## Crystals that contain nitrogen: effective hole mass and band gap

Below are the effective hole mass and band gap of 8 crystals that contain nitrogen. They come from LDA calculations in SIESTA.

| crystal | structure | hole mass (mₑ) | band gap (eV) |
|---|---|---|---|
| Li3N | P6/mmm | 1.34 | 1.2 |
| BN | Fmm2 | 0.90 | 3.0 |
| AlIn3N4 | C2/m | 0.85 | 0.8 |
| Cs2Zn3TeN2 | P6/mmm | 0.66 | 0.8 |
| Sc3Al2N5 | Immm | 0.41 | 0.4 |
| Sc2AlN3 | Immm | 0.40 | 0.3 |
| ScIn3N4 | P3m1 | 0.38 | 0.7 |
| B3AsPN | P3m1 | 0.29 | 0.4 |

Crystals with a larger band gap tend to have a larger effective hole mass. Compare ScIn3N4 with Sc3Al2N5. The band gap of ScIn3N4 is larger, at 0.7 eV against 0.4 eV. But its effective hole mass is smaller, at 0.38 mₑ against 0.41 mₑ.

The largest band gap in the table belongs to BN (3.0 eV). The smallest band gap belongs to Sc2AlN3 (0.3 eV). The mean band gap is 0.5 eV among the 3 crystals that contain scandium and 1.2 eV among the remaining ones.